Computed bulk modulus and shear modulus for crystals that contain nitrogen

Each row is one of 15 crystals that contain nitrogen, and the columns give its bulk modulus and shear modulus as calculated with PET-OMAD-S using UPET.

```
crystal	bulk modulus (GPa)	shear modulus (GPa)
Sr2BN2Cl (R-3m)	49.2	15.15
Al2AsN (P-4m2)	113.7	54.56
Ga7P3N4 (R3m)	116.0	56.71
YAlN2 (Ima2)	138.5	31.47
Zr8Te3SeN8 (Imm2)	140.6	68.60
Ga5BP2N4 (P3m1)	146.2	79.28
AlGa3In4N8 (Pm)	152.9	70.63
ScAl2In2N5 (I-4m2)	157.6	64.75
Ge3N4 (P6_3/m)	183.9	79.08
Y3Sc2AlN6 (P3m1)	184.4	120.23
Hf5TiMo2N4 (C2)	184.8	93.49
YSc2Al3N6 (C2/m)	196.3	139.72
Zr2Nb2RuN5 (R3m)	258.1	119.48
ZrV2N3 (P-3m1)	274.7	122.34
W5MoN6 (Pmm2)	354.2	115.77
```

Where the bulk modulus is higher, the shear modulus is usually higher too. An exception is W5MoN6: its bulk modulus is higher than that of YSc2Al3N6 (354.2 GPa against 196.3 GPa), yet its shear modulus is lower (115.77 GPa against 139.72 GPa). Among these crystals, Sr2BN2Cl has the lowest bulk modulus (49.2 GPa) and W5MoN6 the highest (354.2 GPa).